# Calculated minimum direct gap, formation energy, density and volume per atom of crystals of space group Cmm2

Below are minimum direct gap, formation energy, density and volume per atom of 13 crystals of space group Cmm2, all computed with PBEsol in VASP 6.6.1.

| crystal | minimum direct gap (eV) | formation energy (eV/atom) | density (g/cm³) | volume per atom (Å³) |
|---|---|---|---|---|
| Ba3HfTi2O9 | 2.41 | -3.31 | 6.9 | 13.4 |
| Ba2Ti3PbO9 | 2.24 | -2.95 | 6.7 | 12.7 |
| Ba3Ti2SnO9 | 2.47 | -2.92 | 6.4 | 13.3 |
| Hf2SiSnO8 | 2.87 | -2.87 | 7.9 | 11.1 |
| ZrTi2GeO8 | 1.58 | -2.85 | 5.0 | 10.7 |
| Nb2MoO8 | 1.71 | -2.48 | 4.5 | 13.9 |
| Ti2GeSnO8 | 1.57 | -2.42 | 5.4 | 10.6 |
| Si2GeSnO8 | 2.39 | -2.22 | 5.6 | 9.3 |
| NaSn2BiO6 | 2.14 | -1.56 | 7.0 | 13.4 |
| NbCu3S2O2 | 1.57 | -0.83 | 4.3 | 18.4 |
| Ca2MgZnI2N2 | 0.63 | -0.81 | 3.9 | 24.2 |
| Sc3Al3Ga2P8 | 0.77 | -0.60 | 2.8 | 22.2 |
| In5B3N8 | 0.41 | -0.03 | 6.7 | 11.2 |

Minimum direct gap ranges from 0.41 eV for In5B3N8 to 2.87 eV for Hf2SiSnO8. By and large, the crystals with the larger minimum direct gap are those with the lower formation energy. Against this tendency, the minimum direct gap of Si2GeSnO8 exceeds that of ZrTi2GeO8 (2.39 eV against 1.58 eV), while its formation energy is higher: -2.22 eV/atom against -2.85 eV/atom.